Let us work through a set of 13 crystals of four elements. Their minimum optical phonon frequency, maximum zone-centre phonon frequency without LO shift and formation energy were calculated with MACE at the MACE-MPA-0 level and are listed below.

```
crystal      structure  min. optical phonon at Γ (cm⁻¹)  max. phonon at Γ, no LO shift (cm⁻¹)  formation energy (eV/atom)
NaLaSn2O6       P4/mmm                            -60.2                                 732.4                      -2.235
Ca2ZrSnO6       P4/mmm                           -155.0                                 789.5                      -2.724
Ba3ZrNb2O9       P-3m1                             81.2                                 563.3                      -3.051
ZrTiN2O             Cm                           -145.8                                 702.2                      -1.995
Al2GaAsP2         Imm2                            104.8                                 415.4                      -0.523
Ga2B2Sb3P          R3m                             44.2                                 462.7                       0.131
Co2Ni6Pd3Pt       Pmm2                             77.5                                 242.6                       0.026
AlInAsP         Pmn2_1                             67.1                                 409.6                      -0.382
VW2Mo3C6          P3m1                             63.1                                 651.1                      -0.139
YbGdAl2O6        P-3m1                             66.5                                 700.0                      -3.079
Al2GaBSb4         Pmm2                             52.8                                 388.1                       0.058
BaZrIr6Si4      P6/mmm                            -78.5                                 454.9                      -0.618
Zr2Hf4P5C           Cm                             44.6                                 426.8                      -1.218
```

Reading down the formation energy column, Ga2B2Sb3P has the highest value at 0.131 eV/atom, and YbGdAl2O6 has the lowest at -3.079 eV/atom. As a rule, a higher formation energy tends to come with a lower maximum zone-centre phonon frequency without LO shift in this table, though not in every case. Compare Ga2B2Sb3P and AlInAsP. Ga2B2Sb3P has the higher formation energy, 0.131 eV/atom against -0.382 eV/atom. But its maximum zone-centre phonon frequency without LO shift, 462.7 cm⁻¹, is higher than the 409.6 cm⁻¹ of AlInAsP. If we pick out the 5 crystals that contain oxygen, their mean formation energy is -2.617 eV/atom, compared with -0.333 eV/atom for the remaining ones. Look at the signs in the phonon table. Any negative entry is how an imaginary frequency is written, and an imaginary frequency tells us the structure is not stable in this form.